In this example, 8 crystals of space group I4_1/amd that contain oxygen are compared. Their Young's modulus and elastic constant C11 were calculated with SevenNet-l3i5, using SevenNet 0.13.0.

```
crystal,Young's modulus (GPa),C11 (GPa)
CeNO4,76,192.3
CeSnO4,86,206.9
Cu2SiO4,107,308.1
ZnCuO2,110,221.3
YAsO4,137,213.0
YPO4,150,238.6
HfGeO4,230,360.3
BSbO4,286,339.7
```

In general, the elastic constant C11 tends to be higher where the Young's modulus is higher. This is a tendency, not a strict rule. The trend does not hold everywhere. Compared with Cu2SiO4, YAsO4 has a higher Young's modulus (137 GPa against 107 GPa), but its elastic constant C11 is lower (213.0 GPa against 308.1 GPa). For BSbO4, the Young's modulus is highest in the table, at 286 GPa. For CeNO4, it is lowest, at 76 GPa.